Below are 6 crystals of the CsCl type with their Fermi velocity and formation energy, as calculated in Quantum ESPRESSO with PBE. The mean atomic mass is not a calculated result. It follows directly from the formula.

```
crystal  mean atomic mass (u)  mean Fermi velocity (×10⁵ m/s)  formation energy (eV/atom)
LiNi                    32.82                           3.767                      0.1562
NaTl                   113.69                           9.685                     −0.0962
LiPd                    56.68                           7.913                     −0.4213
YSi                     58.50                           4.390                     −0.4246
LiPt                   101.01                          10.220                     −0.4864
ZrOs                   140.73                           9.132                     −0.5493
```

There is a rough trend that the mean atomic mass is higher where the Fermi velocity is higher. LiPt and ZrOs go the other way. Although the Fermi velocity of LiPt (10.220 ×10⁵ m/s) is higher than that of ZrOs (9.132 ×10⁵ m/s), the mean atomic mass of LiPt (101.01 u) is lower than that of ZrOs (140.73 u).